# Calculated volume per atom and maximum zone-centre phonon frequency without LO shift of crystals that contain calcium

The table below gives the volume per atom and maximum zone-centre phonon frequency without LO shift of 7 crystals that contain calcium. All values were calculated with SevenNet-l3i5 in SevenNet.

| crystal | structure | volume per atom (Å³) | max. phonon at Γ, no LO shift (cm⁻¹) |
|---|---|---|---|
| CaSc2ZrO6 | I-42m | 12.463 | 747.8 |
| Ca2CdNiO6 | P4/mmm | 12.681 | 845.9 |
| Ca2FeTeO6 | Fm-3m | 12.878 | 734.8 |
| KCaZrTaO6 | F-43m | 13.778 | 879.0 |
| CaLaScO4 | I4mm | 15.268 | 687.4 |
| CaPb2O5 | C2/c | 16.156 | 603.0 |
| CaSe | rock salt | 26.562 | 158.0 |

The maximum zone-centre phonon frequency without LO shift ranges from 158.0 cm⁻¹ for CaSe to 879.0 cm⁻¹ for KCaZrTaO6. On the whole, a larger volume per atom goes together with a lower maximum zone-centre phonon frequency without LO shift in this table. The tendency does not hold for KCaZrTaO6 and CaSc2ZrO6. With 13.778 Å³ against 12.463 Å³, KCaZrTaO6 has the larger volume per atom, but with 879.0 cm⁻¹ against 747.8 cm⁻¹, its maximum zone-centre phonon frequency without LO shift is higher.